The table below lists the calculated work function and density of states near the Fermi level of 9 films that contain silicon, obtained with PBE in GPAW. Structural relaxation was not part of these runs: it had been done before with PBEsol.

```
crystal         crystal structure                    film  work function (eV)  DOS within 0.2 eV of the Fermi level (states/eV per atom)
CoSi2(111)               fluorite                  18.4 Å                5.09                                                        0.5
NiSi(001)                       –  9 Å, Ni at the surface                4.71                                                        0.3
Pd2SiGe(100)                 P2_1                   9.8 Å                4.54                                                        0.3
Si3C(11-20)                   R3m                  13.2 Å                4.53                                                        0.2
MoSi2(001)                 I4/mmm                   7.8 Å                4.45                                                        0.5
NbSiC2(11-20)                 R3m                   4.8 Å                4.25                                                        0.3
Ni3Cu2Si4(111)                  –  9 Å, Cu at the surface                4.22                                                        0.4
CaSi2(10-11)                 R-3m                  19.4 Å                3.87                                                        0.3
LaCu2Si2(100)              I4/mmm                   4.1 Å                3.73                                                        0.4
```

Comparing density of states near the Fermi level with work function row by row, no consistent pattern appears. The work function ranges from 3.73 eV for LaCu2Si2(100) up to 5.09 eV for CoSi2(111).